Here we list 11 crystals of space group Pm-3m that contain oxygen together with their bulk modulus and longitudinal speed of sound. The values are results of PBEsol calculations that we run in the unnamed code.

\begin{tabular}{lrr}
\hline
crystal & bulk modulus (GPa) & longitudinal speed of sound (km/s) \\
\hline
Ba3ZnO & 33.49 & 3.151 \\
SrPb3O4 & 98.95 & 4.106 \\
Sr3PbO4 & 96.12 & 5.064 \\
Sr3NiO4 & 101.93 & 5.746 \\
WO & 329.80 & 5.820 \\
Zn3CdO4 & 172.09 & 5.887 \\
Ca3TaO4 & 153.70 & 6.653 \\
Ce3ZrO8 & 206.05 & 6.712 \\
Ca3NbO4 & 148.67 & 7.596 \\
NbO & 264.18 & 8.069 \\
VBe3O4 & 227.38 & 9.595 \\
\hline
\end{tabular}

The longitudinal speed of sound ranges from 3.151 km/s for Ba3ZnO to 9.595 km/s for VBe3O4. Most crystals that have a higher bulk modulus also show a higher longitudinal speed of sound. Compare WO with Ca3NbO4: WO has the higher bulk modulus, 329.80 GPa against 148.67 GPa, while its longitudinal speed of sound of 5.820 km/s is lower than the 7.596 km/s of Ca3NbO4.